**Calculated change in volume per atom, density of states near the Fermi level and distance to the site's neighbours for point defects in crystals that contain aluminium**

The table below lists the change in volume per atom, density of states near the Fermi level and distance to the site's neighbours of 10 point defects in crystals that contain aluminium, calculated with PBE in Quantum ESPRESSO.

| crystal | crystal structure | defect | change in volume (%) | DOS within 0.4 eV of the Fermi level (states/eV per atom) | mean distance to neighbours (Å) |
|---|---|---|---|---|---|
| AlIn3Sb3As | Pmmm | 16.7% Cd | -0.53 | 0.51 | 3.0621 |
| MgAl | R-3m | Sn-doped, cell of 32 atoms | 1.61 | 0.44 | 3.1139 |
| Ti3Ta3Al2C4 | P3m1 | 16.7% Hf | 1.65 | 0.31 | 2.2945 |
| Nb3AlC2 | P6_3/mmc | 25% Ga | -0.09 | 0.31 | 2.9898 |
| VAl3 | I4/mmm | Ge-doped, cell of 36 atoms | -0.10 | 0.31 | 2.7643 |
| Ti2NbAlRu4 | R-3m | Pb-doped, cell of 32 atoms | 1.80 | 0.27 | 2.9072 |
| ScAlAs2 | R-3m | 7.14% S | -0.38 | 0.25 | 2.7367 |
| Al3CuPt | P-3m1 | Pb-doped, cell of 30 atoms | 2.79 | 0.23 | 2.9349 |
| Al5CuWMo | P4/mmm | Mn-doped, cell of 32 atoms | -0.79 | 0.22 | 2.6632 |
| Al2PN | R-3m | 14.3% C | -0.24 | 0.18 | 2.1269 |

Crystals with a larger distance to the site's neighbours tend to have a higher density of states near the Fermi level as well, although the relation is not strict. The trend does not hold for all pairs. The distance to the site's neighbours of Pb-doped Al3CuPt is larger than that of Ti3Ta3Al2C4 with 16.7% Hf (2.9349 Å against 2.2945 Å), but its density of states near the Fermi level is lower (0.23 states/eV per atom against 0.31 states/eV per atom). Among the entries, Sn-doped MgAl has the largest distance to the site's neighbours, at 3.1139 Å, and Al2PN with 14.3% C has the smallest distance to the site's neighbours, at 2.1269 Å.